# Volume per atom, density and density of states near the Fermi level of crystals that contain zirconium

For 7 crystals that contain zirconium, the table gives the volume per atom, density and density of states near the Fermi level. These values come from calculations with rVV10, carried out in Quantum ESPRESSO 7.5. The mean atomic mass comes straight from the formula and is not an outcome of the calculations.

| crystal | mean atomic mass (u) | volume per atom (Å³) | density (g/cm³) | DOS within 0.2 eV of the Fermi level (states/eV per atom) |
|---|---|---|---|---|
| ZrHfTe2Se2 (P2/m) | 113.8 | 28.88 | 6.544 | 0.16 |
| ZrAg (R-3m) | 99.5 | 20.60 | 8.024 | 1.15 |
| ZrAg (CsCl type) | 99.5 | 20.66 | 8.001 | 1.58 |
| ZrAs (rock salt) | 83.1 | 20.97 | 6.577 | 0.53 |
| Zr3Al (Pm-3n) | 75.2 | 21.46 | 5.817 | 1.13 |
| ZrN (rock salt) | 52.6 | 12.38 | 7.058 | 0.35 |
| Zr3CN2 (P-3m1) | 52.3 | 12.69 | 6.840 | 0.31 |

If we compare the density with the volume per atom, the one generally rises as the other falls, though not in every case. One exception is ZrAg (R-3m) compared with ZrN. Although the density of ZrAg (R-3m) is higher, at 8.024 g/cm³ against 7.058 g/cm³, its volume per atom of 20.60 Å³ is larger than the 12.38 Å³ of ZrN. Although ZrAg (R-3m) has the larger volume per atom, it is the denser of the two. The reason is that its atoms are heavier on average, 99.5 u against 52.6 u for ZrN, and density is the mean atomic mass divided by the volume per atom. The largest volume per atom in the table belongs to ZrHfTe2Se2, at 28.88 Å³, and the smallest to ZrN, at 12.38 Å³.